Comparing films with (0001) faces that contain oxygen by minimum direct gap, electron affinity and ionisation energy

The table below lists the minimum direct gap, electron affinity and ionisation energy of 12 films with (0001) faces that contain oxygen, all calculated with HSE06@PBE in GPAW. These calculations start from structures that had already been relaxed with PBEsol.

| crystal | crystal structure | film | minimum direct gap (eV) | electron affinity (eV) | ionisation energy (eV) |
|---|---|---|---|---|---|
| Al2O3(0001) | – | 9 Å, Al at the surface | 6.6 | 1.407 | 7.9 |
| LiNbO3(0001) | R-3 | 4.7 Å | 6.1 | 1.757 | 7.8 |
| La2O3(0001) | P-3m1 | 12.1 Å | 5.8 | 0.982 | 6.6 |
| SiO2(0001) | – | 9 Å, O at the surface | 5.7 | 4.110 | 9.7 |
| Lu2O3(0001) | P-3m1 | 5.7 Å | 5.6 | 2.617 | 7.9 |
| AlGaO3(0001) | R-3 | 17.7 Å | 5.6 | 2.336 | 7.9 |
| MgSnO3(0001) | R-3 | 14.1 Å | 4.7 | 2.850 | 7.4 |
| Si5S2O8(0001) | – | 9 Å, S at the surface | 4.2 | 3.744 | 8.0 |
| Si5Se2O8(0001) | – | 9 Å, Se at the surface | 3.6 | 3.606 | 7.2 |
| Bi2O3(0001) | R-3c | 4.6 Å | 2.9 | 2.402 | 5.3 |
| In2O3(0001) | R-3c | 9.7 Å | 2.8 | 4.901 | 7.7 |
| Rh2O3(0001) | R-3c | 9.2 Å | 1.8 | 4.319 | 6.0 |

Looking down the column, In2O3(0001) has the largest electron affinity in the table (4.901 eV), while La2O3(0001) has the smallest (0.982 eV). One trend stands out: when the minimum direct gap is larger, the electron affinity is in most cases smaller. Exceptions do occur, such as SiO2(0001) compared with Bi2O3(0001). With 5.7 eV against 2.9 eV, SiO2(0001) has the larger minimum direct gap, but its electron affinity (4.110 eV) is larger than that of Bi2O3(0001) (2.402 eV). Look at SiO2(0001) next to AlGaO3(0001). Both have about the same minimum direct gap (5.7 eV against 5.6 eV), but the electron affinity is 4.110 eV for SiO2(0001) and 2.336 eV for AlGaO3(0001). Here is another way to group the data. Taking only the 3 crystals that contain silicon, the mean electron affinity is 3.820 eV. All the others give 2.619 eV.